Entropy at 298 K, Debye temperature, formation energy and Young's modulus for a set of crystals that contain tellurium

Listed here are entropy at 298 K, Debye temperature, formation energy and Young's modulus for 8 crystals that contain tellurium. They were obtained from calculations with UPET at the PET-OMAD-S level.

```
crystal          entropy at 298 K (J/(K·mol of atoms))  elastic Debye temperature (K)  formation energy (eV/atom)  Young's modulus (GPa)
Mg3CdTe4 (Cm)                                       42                         171.00                      -0.713                     32
MgCdTe2 (P3m1)                                      44                         164.06                      -0.601                     33
MgCdTe2 (P-4m2)                                     44                         157.61                      -0.599                     30
Cd4Te3Se (Cm)                                       47                         157.82                      -0.414                     36
Sn3Te2S (P-3m1)                                     48                         209.04                      -0.337                     60
ZnGa2Te4 (I-4)                                      42                         202.40                      -0.331                     51
Ga2CdTe4 (I-4)                                      44                         183.62                      -0.323                     44
RuTe2 (Pa-3)                                        33                         328.49                      -0.318                    173
```

A higher Young's modulus mostly goes with a higher formation energy in this set. Sn3Te2S and Ga2CdTe4 do not follow this tendency. Sn3Te2S has the higher Young's modulus (60 GPa against 44 GPa), but its formation energy (-0.337 eV/atom) is lower than that of Ga2CdTe4 (-0.323 eV/atom). The highest formation energy in the table belongs to RuTe2 (-0.318 eV/atom), the lowest to Mg3CdTe4 (-0.713 eV/atom). The mean formation energy is -0.638 eV/atom over the 3 crystals that contain magnesium and -0.345 eV/atom over all other entries.